We calculated the minimum optical phonon frequency and maximum atomic spin moment of 13 crystals of two elements. The method was PBEsol, and the program was the unnamed code.

| crystal | min. optical phonon at Γ (cm⁻¹) | max. spin moment of an atom (μB) |
|---|---|---|
| MnFe3 (P4/mmm) | 210.27 | 2.294 |
| Mg3Mn (Cu3Au type) | 169.75 | 3.681 |
| Fe4N (Pm-3m) | 141.85 | 2.971 |
| Fe3Pt (P4/mmm) | 139.61 | 2.792 |
| TiCu3 (Cu3Au type) | 137.47 | 0.526 |
| Ti3Mn (Cu3Au type) | 119.55 | 2.190 |
| LuCo2 (cubic Laves) | 117.03 | 1.056 |
| ThFe2 (cubic Laves) | 109.95 | 1.673 |
| Gd2O3 (P-3m1) | 103.05 | 6.759 |
| NiF2 (rutile) | 69.57 | 1.562 |
| ThNi5 (P6/mmm) | 65.07 | 0.258 |
| EuSn3 (Cu3Au type) | 53.53 | 6.689 |
| Fe4Ni3 (C2/m) | -67.56 | 2.530 |

Of all crystals listed, Gd2O3 has the largest maximum atomic spin moment (6.759 μB). ThNi5 has the smallest maximum atomic spin moment (0.258 μB). Maximum atomic spin moment and minimum optical phonon frequency show no clear relation in this table. A negative entry among the phonon frequencies marks an imaginary mode. Such a mode means that this form of the structure is not stable.